Crystals of space group Immm: densities of states near the Fermi level

VASP calculations at the LAK level were carried out for 14 crystals of space group Immm, and the resulting densities of states near the Fermi level are tabulated below. The crystal structures were relaxed beforehand with PBEsol. Unlike the other values, the mean atomic mass follows from the chemical formula.

| crystal | mean atomic mass (u) | DOS within 0.2 eV of the Fermi level (states/eV per atom) |
|---|---|---|
| Hf2TaC3 | 95.7 | 0.191 |
| NiAsTe | 87.1 | 0.549 |
| Hf2NbN3 | 82.0 | 0.294 |
| ZrHf2Nb2N5 | 70.4 | 0.439 |
| Hf2Nb3CN4 | 70.4 | 0.379 |
| Ti2WN3 | 53.6 | 0.416 |
| Ti2TaN3 | 53.1 | 0.396 |
| TiNbSi2 | 49.2 | 0.414 |
| Sr2CuO3 | 47.8 | 0.113 |
| Nb3V2CN4 | 44.9 | 0.467 |
| Ti2Nb3CN4 | 44.2 | 0.402 |
| Co2PdSi6 | 43.6 | 0.251 |
| Co2RuSi6 | 43.0 | 0.403 |
| Sc3NiC4 | 30.2 | 0.197 |

No clear relation between the mean atomic mass and the density of states near the Fermi level is apparent in this table. Of all entries, the density of states near the Fermi level is highest for NiAsTe (0.549 states/eV per atom) and lowest for Sr2CuO3 (0.113 states/eV per atom).